**Crystals of space group Imm2 that contain oxygen: maximum atomic spin moment and degree of spin polarisation near the Fermi level**

Listed: maximum atomic spin moment and degree of spin polarisation near the Fermi level of 6 crystals of space group Imm2 that contain oxygen, computed with PBE in GPAW 26.7.0.

```
crystal,max. spin moment of an atom (μB),degree of spin polarisation (%)
Sr2IrS2O2,0.2,2.1
ZnCu3O4,0.6,17.3
CaRu2PbO6,1.1,31.7
TiNbO4,0.3,53.7
BaCaRu2O6,1.4,57.5
SrCaRu2O6,1.4,57.7
```

Averaged over the 3 crystals that contain calcium, the maximum atomic spin moment is 1.3 μB. Over the remaining crystals it is 0.4 μB. A higher degree of spin polarisation near the Fermi level mostly goes with a larger maximum atomic spin moment here. The trend is not followed by TiNbO4 and ZnCu3O4. The degree of spin polarisation near the Fermi level of TiNbO4 is higher (53.7 %, against 17.3 % for ZnCu3O4), while the maximum atomic spin moment of TiNbO4, at 0.3 μB, is smaller than the 0.6 μB of ZnCu3O4.